# Crystals that contain hafnium: minimum direct gaps

For this exercise I calculated the minimum direct gaps of 10 crystals that contain hafnium with r2SCANh, running the unnamed code, and collected the results in the table below. For the structures themselves I relied on a prior relaxation with PBEsol. Only the mean atomic mass is not a calculated result here. The formula determines it.

```
crystal            mean atomic mass (u)  minimum direct gap (eV)
Hf2Pb3S7 (I4/mmm)                   100                     2.05
HfTiPb2O6 (Pmm2)                     74                     3.50
HfO2 (P4_2/mnm)                      70                     5.50
HfCdO3 (R3c)                         68                     3.96
BaCaHf2O6 (I-42m)                    63                     5.61
Ba2HfTiO6 (Amm2)                     60                     4.37
ZrHfGe2O6 (Pmm2)                     51                     2.84
HfTiO4 (P2_1/c)                      48                     3.46
HfSiO4 (Cmmm)                        45                     3.34
HfSiGe2O8 (Pm)                       40                     3.44
```

The minimum direct gap ranges from 2.05 eV for Hf2Pb3S7 up to 5.61 eV for BaCaHf2O6. The minimum direct gap and mean atomic mass columns show no clear relation to each other. The minimum direct gap of HfTiPb2O6 (3.50 eV) is close to that of HfTiO4 (3.46 eV). Their mean atomic masses, 74 u and 48 u, differ clearly.

These results do not show that every crystal here can be made, and a few exist only on paper.